# Computed maximum zone-centre phonon frequency without LO shift, heat capacity at 300 K and mean nearest-neighbour distance of crystals of three elements

Listed below are 11 crystals of three elements with their maximum zone-centre phonon frequency without LO shift, heat capacity at 300 K and mean nearest-neighbour distance, all calculated with PBEsol in VASP.

| crystal | max. phonon at Γ, no LO shift (cm⁻¹) | isobaric heat capacity at 300 K (J/(K·mol of atoms)) | mean nearest-neighbour distance (Å) |
|---|---|---|---|
| RbLiO (P4/nmm) | 563.2 | 21.10 | 2.286 |
| Al3SbP2 (P3m1) | 429.4 | 21.55 | 2.414 |
| LiAl2Ru (Heusler) | 456.4 | 21.82 | 2.589 |
| TiSiSe (P4/nmm) | 402.7 | 22.33 | 2.571 |
| ZrNiSi (Pnma) | 401.8 | 22.74 | 2.459 |
| Mg4TeSe3 (P-43m) | 312.2 | 23.18 | 2.608 |
| In2AsP (R3m) | 300.5 | 23.30 | 2.570 |
| In4As3P (P-43m) | 292.9 | 23.58 | 2.592 |
| AlCuPt2 (P4/mmm) | 264.4 | 23.99 | 2.637 |
| SrAuSb (P6_3/mmc) | 156.2 | 24.89 | 2.956 |
| ZrCdAg2 (Heusler) | 171.1 | 25.08 | 2.883 |

Heat capacity at 300 K and maximum zone-centre phonon frequency without LO shift tend to move in opposite directions here: where the heat capacity at 300 K is higher, the maximum zone-centre phonon frequency without LO shift is usually lower. For LiAl2Ru (heat capacity at 300 K 21.82 J/(K·mol of atoms), maximum zone-centre phonon frequency without LO shift 456.4 cm⁻¹) and Al3SbP2 (heat capacity at 300 K 21.55 J/(K·mol of atoms), maximum zone-centre phonon frequency without LO shift 429.4 cm⁻¹), the tendency fails: the higher heat capacity at 300 K belongs to LiAl2Ru, yet its maximum zone-centre phonon frequency without LO shift is higher.